This brief covers 13 crystals that contain gallium. Their elastic constant C44, estimated Vickers hardness and volume per atom, as listed in the table, were calculated with r2SCAN in the unnamed plane-wave code.

<table>
<tr><th>crystal</th><th>C44 (GPa)</th><th>estimated Vickers hardness (GPa)</th><th>volume per atom (Å³)</th></tr>
<tr><td>Ga2InP3 (P6_3mc)</td><td>38</td><td>7.0</td><td>22.043</td></tr>
<tr><td>GaAlSb2 (P3m1)</td><td>27</td><td>5.0</td><td>29.146</td></tr>
<tr><td>GaInAs2 (P3m1)</td><td>29</td><td>5.2</td><td>25.611</td></tr>
<tr><td>GaIn2P3 (P3m1)</td><td>35</td><td>5.9</td><td>23.913</td></tr>
<tr><td>GaAlAs2 (P-4m2)</td><td>59</td><td>7.0</td><td>22.826</td></tr>
<tr><td>Ga2InN3 (P6_3mc)</td><td>70</td><td>12.8</td><td>12.734</td></tr>
<tr><td>GaInSb2 (P-4m2)</td><td>34</td><td>4.1</td><td>31.961</td></tr>
<tr><td>Ga3InN4 (P3m1)</td><td>75</td><td>13.7</td><td>12.392</td></tr>
<tr><td>Ga4SbAs2P (P-42m)</td><td>57</td><td>6.8</td><td>23.537</td></tr>
<tr><td>Ga3InP4 (P3m1)</td><td>40</td><td>7.4</td><td>21.585</td></tr>
<tr><td>AlGa2AsP2 (P3m1)</td><td>46</td><td>7.9</td><td>21.157</td></tr>
<tr><td>Al5GaN6 (P31m)</td><td>117</td><td>19.5</td><td>10.565</td></tr>
<tr><td>Al3Ga2InN6 (P31m)</td><td>95</td><td>16.3</td><td>11.512</td></tr>
</table>

The highest estimated Vickers hardness in the table belongs to Al5GaN6 (19.5 GPa). The lowest belongs to GaInSb2 (4.1 GPa). The table shows estimated Vickers hardness and volume per atom moving in opposite directions: where the estimated Vickers hardness is higher, the volume per atom is mostly smaller. A mean estimated Vickers hardness of 15.6 GPa is found for the 4 entries that contain nitrogen, as against 6.3 GPa for the others.